Comparing band gaps among crystals that contain sulfur

The table summarizes TASK results from VASP 6.6.1 for the band gaps of 7 crystals that contain sulfur. The geometries were taken from an earlier relaxation carried out with PBEsol. The mean atomic mass is included for reference. It follows from the formula and is not an outcome of the calculations.

| crystal | structure | mean atomic mass (u) | band gap (eV) |
|---|---|---|---|
| BaNiS3 | P6_3/mmc | 58 | 0.0 |
| Sn2PbS3 | P-3m1 | 90 | 0.2 |
| GaAuS2 | I-42d | 83 | 0.9 |
| Hf2SN2 | Immm | 83 | 3.0 |
| NaGaS2 | I-42d | 39 | 4.6 |
| K3NaH4S4 | P1 | 23 | 5.6 |
| KHS | Pmc2_1 | 24 | 5.6 |

The band gap and the mean atomic mass tend to run counter to each other, with a larger band gap generally accompanied by a lower mean atomic mass. Still, there are departures from the trend, such as GaAuS2 and BaNiS3. Here GaAuS2 has the larger band gap, at 0.9 eV against 0.0 eV, while its mean atomic mass is higher, at 83 u against 58 u.